Listed below are 9 crystals that contain palladium together with their densities of states at the Fermi level, as calculated in VASP 6.6.1 at the PBE level. The mean atomic mass is simply read off from the formula of each crystal, not obtained from the calculations.

<table>
<tr><th>crystal</th><th>structure</th><th>mean atomic mass (u)</th><th>DOS at the Fermi level (states/eV per atom)</th></tr>
<tr><td>CuPdSi4</td><td>R-3m</td><td>47.1</td><td>0.29</td></tr>
<tr><td>Al2GaPd2Pt</td><td>Cmmm</td><td>88.6</td><td>0.32</td></tr>
<tr><td>Pd4SiGe3</td><td>R3</td><td>84.0</td><td>0.33</td></tr>
<tr><td>LiMg2In2Pd3</td><td>P-4m2</td><td>75.6</td><td>0.34</td></tr>
<tr><td>Li2GaPd</td><td>F-43m</td><td>47.5</td><td>0.37</td></tr>
<tr><td>Pd2BiSb</td><td>P-6m2</td><td>135.9</td><td>0.48</td></tr>
<tr><td>AgHgPd2</td><td>C2/m</td><td>130.3</td><td>0.50</td></tr>
<tr><td>AgAuPd2</td><td>C2/m</td><td>129.4</td><td>0.57</td></tr>
<tr><td>ZnCoPdPt</td><td>Pmm2</td><td>106.5</td><td>0.88</td></tr>
</table>

There is a tendency, rather than a strict rule, for a higher density of states at the Fermi level to accompany a higher mean atomic mass. One case running against this is Li2GaPd, whose density of states at the Fermi level (0.37 states/eV per atom) exceeds that of Al2GaPd2Pt (0.32 states/eV per atom) while its mean atomic mass (47.5 u) is lower than that of Al2GaPd2Pt (88.6 u). Of the crystals listed, ZnCoPdPt has the highest density of states at the Fermi level (0.88 states/eV per atom) and CuPdSi4 the lowest (0.29 states/eV per atom).

A word of caution: calculations like these cannot establish that every crystal listed can be made, and some exist only on paper.